### Calculated values of shear modulus and bulk modulus for crystals of space group Ima2

We calculated the shear modulus and bulk modulus of 10 crystals of space group Ima2 with PET-OMat-S as implemented in UPET, and the values are collected in the table. The mean atomic mass column was determined from the composition alone and did not depend on the calculations.

```
crystal    shear modulus (GPa)  mean atomic mass (u)  bulk modulus (GPa)
HfWSi                     83.0                 130.1              188.09
InCuSe2                   20.1                  84.1               51.57
CdHgSeS                   15.5                 106.0               46.54
Al2PN                     61.2                  24.7              110.83
HfNbSi                    91.7                  99.8              157.46
FeSiGe                    79.8                  52.2              141.57
Ta2NbCN2                 168.1                  82.5              291.46
HfMoSi                    82.5                 100.8              172.23
AlCuSn                    24.1                  69.7               66.42
ZnCd3SeS3                 20.1                  72.2               53.56
```

With 291.46 GPa, Ta2NbCN2 showed the highest bulk modulus of all entries. At the other end, the bulk modulus of CdHgSeS was 46.54 GPa. A tendency was seen for the bulk modulus to be higher in crystals with a higher shear modulus. Compared with HfWSi, HfNbSi had a higher shear modulus (91.7 GPa against 83.0 GPa) but a lower bulk modulus (157.46 GPa against 188.09 GPa), contrary to the trend.